Table of surface energy and density of states near the Fermi level for films with (101) faces

For 8 films with (101) faces, we calculated the surface energy and density of states near the Fermi level with PBEsol, running FLEUR. Here is what came out.

| crystal | crystal structure | film | surface energy (J/m²) | DOS within 0.2 eV of the Fermi level (states/eV per atom) |
|---|---|---|---|---|
| FeNi(101) | P4/mmm | 12.1 Å | 2.5 | 0.81 |
| AlNi(101) | CsCl type | 12.2 Å | 1.8 | 0.45 |
| CoNiSi4(101) | P4/mmm | 12.3 Å | 1.5 | 0.26 |
| NiW2(101) | I4/mmm | 8.9 Å | 3.3 | 0.84 |
| PtGe4(101) | P4/nbm | 7.6 Å | 0.7 | 0.30 |
| NiRu(101) | P4/mmm | 10.5 Å | 2.4 | 1.45 |
| CoPtSi4(101) | P4/mmm | 12.8 Å | 1.3 | 0.27 |
| NiW(101) | P4/mmm | 10.8 Å | 2.7 | 0.80 |

None of the other crystals reaches the density of states near the Fermi level of NiRu(101), which is 1.45 states/eV per atom, and none goes below that of CoNiSi4(101), which is 0.26 states/eV per atom. On the whole, the surface energy follows the density of states near the Fermi level upward, although some crystals may not fit the trend. PtGe4(101) and CoNiSi4(101) go against this. The density of states near the Fermi level of PtGe4(101) is higher (0.30 states/eV per atom versus 0.26 states/eV per atom), but its surface energy, 0.7 J/m², is lower than the 1.5 J/m² of CoNiSi4(101).